The table lists band gaps for 7 crystals of space group Pmn2_1 that contain oxygen, calculated with PBEsol in GPAW. Structures: relaxed with PBE prior to these calculations. Unlike the other values, the mean atomic mass is not computed. It is derived from the formula.

<table>
<tr><th>crystal</th><th>band gap (eV)</th><th>mean atomic mass (u)</th></tr>
<tr><td>HfWO5</td><td>0.90</td><td>63.19</td></tr>
<tr><td>Fe2OF3</td><td>0.00</td><td>30.78</td></tr>
<tr><td>NbAsO4</td><td>2.80</td><td>38.64</td></tr>
<tr><td>WGeO4</td><td>0.00</td><td>53.41</td></tr>
<tr><td>CuSO4</td><td>0.00</td><td>26.60</td></tr>
<tr><td>Ca2SeSO6</td><td>4.12</td><td>28.72</td></tr>
<tr><td>WSnO5</td><td>0.86</td><td>54.65</td></tr>
</table>

In this table, band gap does not follow mean atomic mass in any clear way.